**Change in volume per atom and distance to the site's neighbours of point defects in crystals that contain aluminium**

For 13 point defects in crystals that contain aluminium, the change in volume per atom and distance to the site's neighbours were calculated with PET-OMat-S, using UPET. The results are given in the following table.

| crystal | crystal structure | defect | change in volume (%) | mean distance to neighbours (Å) |
|---|---|---|---|---|
| Al6NiPt3 | P3m1 | 16.7% Hg | 5.36 | 2.6757 |
| ZnAlGaO4 | Imma | Au-doped, cell of 28 atoms | 3.31 | 2.1646 |
| Al2CoAg | P4/mmm | 25% Ge, −2.4% biaxial strain in the (001) plane | 3.23 | 2.4668 |
| Al3Cu3Ag | R3m | 8.33% Sn | 3.13 | 2.9239 |
| Al2Ga3SbAs4 | R3m | Pb-doped, cell of 30 atoms | 2.70 | 2.7683 |
| Al3InO6 | Cm | 16.7% N | 2.30 | 2.0912 |
| Al5GaN6 | P31m | Mg-doped, cell of 36 atoms | 1.61 | 2.0387 |
| SrAl2 | cubic Laves | 12.5% Ba | 1.31 | 3.5143 |
| MgAlInO4 | R3m | Fe-doped, cell of 28 atoms | 0.81 | 2.0376 |
| AlN | rock salt | Ge-doped, cell of 32 atoms | 0.01 | 2.0272 |
| AlPt | P2_13 | 12.5% Mn | -0.05 | 2.6813 |
| AlAs | wurtzite | 6.25% Si | -0.30 | 2.4224 |
| Al2Ga3Sb5 | R3m | Zn-doped, cell of 30 atoms | -0.32 | 2.6557 |

The distance to the site's neighbours was largest for SrAl2 with 12.5% Ba, at 3.5143 Å, and smallest for Ge-doped AlN, at 2.0272 Å. The values in the table gave no indication that the change in volume per atom depended on the distance to the site's neighbours in a systematic way. For the rest of the table the mean distance to the site's neighbours was 2.6174 Å, whereas for the 3 crystals that contain oxygen it was 2.0978 Å.